Computed with PBEsol (unnamed code): density and c-axis phonon-limited resistivity at 300 K for 7 crystals of three elements.

```
crystal  structure  density (g/cm³)  c-axis phonon-limited resistivity at 300 K (μΩ cm)
LaCo2B2     I4/mmm            7.212                                               15.64
TiGa2Ag      I-4m2            7.707                                               24.54
ZrNbN2       P-6m2            7.971                                               15.50
TaWSi4      P4/mmm            9.536                                               39.41
Al2CuIr     P4/mmm            9.800                                               10.45
SrPt6B2     P6/mmm           14.347                                                7.07
TaW2Mo      P4/mmm           16.729                                                4.01
```

At 16.729 g/cm³, the density of TaW2Mo is the highest here. The density of LaCo2B2, 7.212 g/cm³, is the lowest. Where the density is higher, the c-axis phonon-limited resistivity at 300 K is mostly lower. An exception: TaWSi4 has a higher density than LaCo2B2 (9.536 g/cm³, 7.212 g/cm³), and still its c-axis phonon-limited resistivity at 300 K is higher (39.41 μΩ cm, 15.64 μΩ cm).